### Table of density and minimum direct gap for crystals that contain nitrogen

This table summarises the density and minimum direct gap of 11 crystals that contain nitrogen. Each value comes from an r2SCAN calculation run in VASP.

| crystal | structure | density (g/cm³) | minimum direct gap (eV) |
|---|---|---|---|
| GaIn5N6 | R3 | 6.78 | 0.295 |
| ScGaInN3 | I4mm | 6.63 | 1.544 |
| Al3In2N5 | R-3m | 6.32 | 2.922 |
| Sc2GaInN4 | Cmmm | 6.05 | 1.033 |
| AlGa3In2N6 | P3m1 | 6.03 | 0.893 |
| Al2Ga3InN6 | R3 | 5.47 | 2.452 |
| ScInPN | P3m1 | 4.34 | 1.434 |
| Sc5InN6 | P-6m2 | 4.28 | 1.768 |
| Al5InN6 | P31m | 4.15 | 3.643 |
| Sr2H3NO6 | P-62m | 3.57 | 3.680 |
| Li2CN2 | I4/mmm | 1.54 | 4.072 |

At 6.78 g/cm³, the density of GaIn5N6 is the highest in the set. At the other end, Li2CN2 has a density of 1.54 g/cm³. On the whole, the minimum direct gap tends to fall as the density rises.

Compare Al3In2N5 with ScInPN: the former has the higher density, at 6.32 g/cm³ against 4.34 g/cm³, but its minimum direct gap of 2.922 eV is larger than the 1.434 eV of ScInPN. A second departure from the trend is found for ScGaInN3 and AlGa3In2N6. Although the density of ScGaInN3 is higher (6.63 g/cm³ compared with 6.03 g/cm³), its minimum direct gap is larger, at 1.544 eV against 0.893 eV for AlGa3In2N6.